Values of effective electron mass and effective hole mass in crystals that contain selenium

For 8 crystals that contain selenium, the table reports the effective electron mass and effective hole mass as calculated with PBE in GPAW with local orbitals.

```
crystal       structure  electron mass (mₑ)  hole mass (mₑ)
GaAuGeTeSe3          P1                 0.1            0.13
Zn2SeS            P-4m2                 0.1            0.30
Mg2Cd2Te3Se        Pmm2                 0.1            0.30
Zn4TeSeS2            Pm                 0.1            0.31
Cd7Te4Se2S           Cm                 0.1            0.38
Mg2Zn2TeSeS2         Pm                 0.2            0.43
BeCdSeS              Cm                 0.2            0.49
Mg4TeSeS2            Pm                 0.2            0.53
```

Of all entries, Mg4TeSeS2 has the largest effective hole mass (0.53 mₑ) and GaAuGeTeSe3 the smallest effective hole mass (0.13 mₑ). The effective hole mass and the effective electron mass mostly rise together: a larger effective hole mass usually comes with a larger effective electron mass.